Listed here are 14 sheets that contain sulfur together with their mean nearest-neighbour distance and energy above the bulk, as calculated in CP2K 2026.2 at the optB88-vdW level.

| crystal | form | mean nearest-neighbour distance (Å) | energy above the bulk (J/m²) |
|---|---|---|---|
| Al2SeS | 2 layers | 2.4012 | 0.34 |
| SnS2 | 4 layers | 2.6274 | 0.39 |
| W2Se3S | single layer | 2.4920 | 0.40 |
| Mo2SeS3 | single layer | 2.4508 | 0.43 |
| WS2 | single layer | 2.4264 | 0.45 |
| ZrNbTe2S2 | 2 layers | 2.6296 | 0.45 |
| HfTaSe2S2 | single layer | 2.5381 | 0.46 |
| TaSnS4 | 3 layers | 2.4879 | 0.46 |
| MoS2 | 3 layers | 2.4326 | 0.46 |
| TaWS4 | single layer | 2.4377 | 0.48 |
| W2SeS3 | 2 layers | 2.4425 | 0.48 |
| PtSeS | 3 layers | 2.4729 | 0.50 |
| ZnSiS3 | 3 layers | 2.3310 | 0.50 |
| WTeS | 2 layers | 2.5510 | 0.59 |

The mean nearest-neighbour distance is largest for ZrNbTe2S2, at 2.6296 Å, and smallest for ZnSiS3, at 2.3310 Å. The mean nearest-neighbour distance and the energy above the bulk do not appear to be related in any consistent way here.